We report here the elastic constant C11, elastic constant C12 and formation energy of 16 crystals of space group P3m1, as calculated at the SevenNet-0 level in SevenNet 0.13.0.

| crystal | C11 (GPa) | C12 (GPa) | formation energy (eV/atom) |
|---|---|---|---|
| LaLuY2O6 | 207.90 | 140.7 | −3.5066 |
| Ce2YScO6 | 172.95 | 148.3 | −3.3689 |
| Mg4HfGeO8 | 128.57 | 76.3 | −2.5708 |
| Mg2HgTe2Se | 51.15 | 26.5 | −0.7190 |
| ScAlIn2N4 | 214.68 | 105.9 | −0.6698 |
| AlWN2 | 220.93 | 134.2 | −0.6019 |
| MgCu2SeS2 | 86.11 | 53.2 | −0.5049 |
| HfWC | 345.26 | 174.8 | −0.4491 |
| Cd2AsCl | 51.37 | 35.9 | −0.4461 |
| NbCr2CN2 | 242.36 | 258.2 | −0.3342 |
| In6AsP5 | 98.73 | 39.9 | −0.2128 |
| Al2CuIr | 141.95 | 84.0 | −0.2030 |
| NiCuSn | 101.91 | 105.4 | 0.0960 |
| In2CuAg | 52.45 | 50.9 | 0.1105 |
| NiCuRu | 239.33 | 152.2 | 0.1503 |
| Si5Ge2PbC4 | 121.95 | 51.0 | 0.3661 |

Si5Ge2PbC4 shows the highest formation energy (0.3661 eV/atom) and LaLuY2O6 the lowest (−3.5066 eV/atom). For the crystals in the table, the elastic constant C12 and the formation energy appear to be unrelated. The mean formation energy is −3.1488 eV/atom for the 3 crystals that contain oxygen and −0.2629 eV/atom for those that do not.